## Effective electron mass, band gap and volume per atom in crystals of 5 elements

I ran LDA calculations in SIESTA on 9 crystals of 5 elements to get their effective electron mass, band gap and volume per atom. The table gives the results.

| crystal | structure | electron mass (mₑ) | band gap (eV) | volume per atom (Å³) |
|---|---|---|---|---|
| Mg4Si2GeSnN8 | P1 | 0.3 | 2.984 | 11.6 |
| ZnAl2Ga2CdO8 | Imm2 | 0.3 | 2.723 | 10.2 |
| ZrHfTiSiO8 | P2 | 0.9 | 2.649 | 11.6 |
| In4Si2GeSnO14 | Cm | 0.3 | 2.147 | 12.4 |
| Zr3Si4SnS2O14 | Pm | 0.8 | 1.472 | 12.1 |
| Mg2ZnCdS2O2 | Pm | 0.2 | 1.205 | 16.5 |
| Mg2ZnCdS3O | Pm | 0.2 | 1.188 | 19.2 |
| Al4Ga2In2Te3Se5 | Pm | 0.1 | 0.700 | 27.3 |
| Mg2ZnHgTe3S | Pmm2 | 0.1 | 0.643 | 28.8 |

Where the volume per atom is larger, the band gap tends to be smaller, with some exceptions. An exception I find is Mg4Si2GeSnN8, whose volume per atom (11.6 Å³) is larger than that of ZnAl2Ga2CdO8 (10.2 Å³) while its band gap (2.984 eV) is larger than that of ZnAl2Ga2CdO8 (2.723 eV). The 4 crystals that contain sulfur have a mean band gap of 1.127 eV, the others one of 2.241 eV.